Calculated density, bulk modulus, elastic constant C11 and Debye temperature of 10 crystals that contain silicon. Method PET-OMAD-S, program UPET.

```
crystal,structure,density (g/cm³),bulk modulus (GPa),C11 (GPa),elastic Debye temperature (K)
Ir3Si2,P-3m1,14.99,243,393.73,350
Ta4V6SiGe,P-3m1,10.84,189,276.42,367
Zr2Ta3Si2C3,R3m,9.74,183,286.30,351
SrAu2Si2,I4/mmm,9.22,93,149.73,268
LaRu2Si2,I4/mmm,7.59,127,224.88,374
SiGe,rock salt,4.84,89,201.92,366
Si3SnC4,R3m,4.46,185,383.55,800
BaSi2,P4_332,4.32,51,86.69,314
SiC,rock salt,4.05,259,531.49,1349
Si13Sn,R3,2.75,83,150.19,490
```

Elastic constant C11 ranges from 86.69 GPa for BaSi2 to 531.49 GPa for SiC. Where elastic constant C11 is higher, bulk modulus is mostly higher as well. Against the trend, Zr2Ta3Si2C3 has a higher elastic constant C11 than Ta4V6SiGe, 286.30 GPa against 276.42 GPa, while its bulk modulus of 183 GPa is lower than the 189 GPa of Ta4V6SiGe. The 3 crystals that contain carbon have a mean elastic constant C11 of 400.45 GPa, the others 211.94 GPa.